Listed here are 17 crystals of space group R3m with their volume per atom and density, as calculated with LDA in CP2K. Unlike the other columns, the mean atomic mass comes from the formula and not from any calculation. Some of these crystals exist only on paper, and calculations like these do not show whether all of them can be made.

```json
[
  {"crystal": "BiSb3Te6", "mean atomic mass (u)": 134.0, "volume per atom (Å³)": 31.804, "density (g/cm³)": 7.00},
  {"crystal": "CdHgTeS", "mean atomic mass (u)": 118.2, "volume per atom (Å³)": 28.946, "density (g/cm³)": 6.78},
  {"crystal": "Sb3AsTe4Se2", "mean atomic mass (u)": 110.9, "volume per atom (Å³)": 28.071, "density (g/cm³)": 6.56},
  {"crystal": "LaAgNCl", "mean atomic mass (u)": 74.1, "volume per atom (Å³)": 19.205, "density (g/cm³)": 6.40},
  {"crystal": "Cd3HgSe4", "mean atomic mass (u)": 106.7, "volume per atom (Å³)": 27.689, "density (g/cm³)": 6.40},
  {"crystal": "CdHgS2", "mean atomic mass (u)": 94.3, "volume per atom (Å³)": 24.583, "density (g/cm³)": 6.37},
  {"crystal": "ScSbTe3", "mean atomic mass (u)": 109.9, "volume per atom (Å³)": 29.526, "density (g/cm³)": 6.18},
  {"crystal": "BiSbS3", "mean atomic mass (u)": 85.4, "volume per atom (Å³)": 23.579, "density (g/cm³)": 6.01},
  {"crystal": "Sc2Sb2Te3Se3", "mean atomic mass (u)": 95.3, "volume per atom (Å³)": 26.512, "density (g/cm³)": 5.97},
  {"crystal": "Zn6CuO7", "mean atomic mass (u)": 40.6, "volume per atom (Å³)": 11.409, "density (g/cm³)": 5.90},
  {"crystal": "Ga2In3Sb5", "mean atomic mass (u)": 109.3, "volume per atom (Å³)": 31.382, "density (g/cm³)": 5.78},
  {"crystal": "BiSb3S6", "mean atomic mass (u)": 76.7, "volume per atom (Å³)": 23.150, "density (g/cm³)": 5.50},
  {"crystal": "ScInN2", "mean atomic mass (u)": 46.9, "volume per atom (Å³)": 14.511, "density (g/cm³)": 5.37},
  {"crystal": "Ga2SbP", "mean atomic mass (u)": 73.0, "volume per atom (Å³)": 23.645, "density (g/cm³)": 5.13},
  {"crystal": "SiGe3", "mean atomic mass (u)": 61.5, "volume per atom (Å³)": 21.193, "density (g/cm³)": 4.82},
  {"crystal": "NaGaTeSe", "mean atomic mass (u)": 74.8, "volume per atom (Å³)": 29.016, "density (g/cm³)": 4.28},
  {"crystal": "AlInP2", "mean atomic mass (u)": 50.9, "volume per atom (Å³)": 22.342, "density (g/cm³)": 3.79}
]
```

On the whole, the mean atomic mass is higher where the volume per atom is larger. NaGaTeSe has a larger volume per atom than Sc2Sb2Te3Se3 (29.016 Å³ against 26.512 Å³), yet its mean atomic mass is lower: 74.8 u against 95.3 u.

Another case that does not fit is Ga2In3Sb5 compared with CdHgTeS. With 31.382 Å³ against 28.946 Å³, Ga2In3Sb5 has the larger volume per atom, and still its mean atomic mass of 109.3 u is lower than the 118.2 u I obtain for CdHgTeS. Compare CdHgTeS and NaGaTeSe: similar volume per atom, 28.946 Å³ and 29.016 Å³, but distinctly different mean atomic mass, 118.2 u and 74.8 u.